Computed distance to the site's neighbours and change in volume per atom for point defects in crystals that contain silicon

The table below collects the distance to the site's neighbours and change in volume per atom for 6 point defects in crystals that contain silicon, computed with optPBE-vdW in VASP.

```
crystal    crystal structure                      defect  mean distance to neighbours (Å)  change in volume (%)
HfNi2Si2              I4/mmm  Ta-doped, cell of 45 atoms                            2.972                 −0.57
ZrCo2Si2              I4/mmm   V-doped, cell of 25 atoms                            2.962                 −1.30
PtSi                    Pnma  Cd-doped, cell of 32 atoms                            2.801                  1.26
FeCo2Si              Heusler  Sb-doped, cell of 32 atoms                            2.560                  2.61
Si3N4                   P31c  Pt-doped, cell of 28 atoms                            2.022                  3.06
MgCu2SiS4             Pmn2_1   B-doped, cell of 32 atoms                            1.963                 −2.35
```

Knowing the change in volume per atom of one of these crystals wouldn't let us guess its distance to the site's neighbours with any confidence.